**Crystals that contain scandium: effective hole mass and minimum direct gap**

The following table gives calculated values of effective hole mass and minimum direct gap for 10 crystals that contain scandium. All values were obtained with WC in SIESTA 5.4.2. These calculations start from structures that had already been relaxed with PBE.

| crystal | hole mass (mₑ) | minimum direct gap (eV) |
|---|---|---|
| Sc4InN5 (C2/m) | 0.49 | 1.3 |
| LuScGa2O6 (P-3m1) | 1.12 | 2.6 |
| YSc2In2N5 (R3m) | 0.42 | 1.7 |
| LuScAl2O6 (P-3m1) | 1.12 | 4.0 |
| ScAl2InO6 (R3) | 2.14 | 3.3 |
| ScGaIn2N4 (P3m1) | 0.63 | 0.8 |
| Sc5AlN6 (P31m) | 0.37 | 0.7 |
| YSc3In2N6 (Cm) | 0.45 | 0.9 |
| Cs2ScCuI6 (Fm-3m) | 0.64 | 1.8 |
| LaScAl2O6 (R32) | 0.98 | 3.8 |

A larger effective hole mass is, for the most part, accompanied by a larger minimum direct gap. ScGaIn2N4 departs from this trend. Its effective hole mass is larger than that of YSc2In2N5 (0.63 mₑ against 0.42 mₑ), yet its minimum direct gap is smaller (0.8 eV against 1.7 eV). The minimum direct gap is largest for LuScAl2O6, at 4.0 eV, and smallest for Sc5AlN6, at 0.7 eV. A mean minimum direct gap of 3.4 eV is found for the 4 crystals that contain oxygen, as against 1.2 eV for the rest of the table.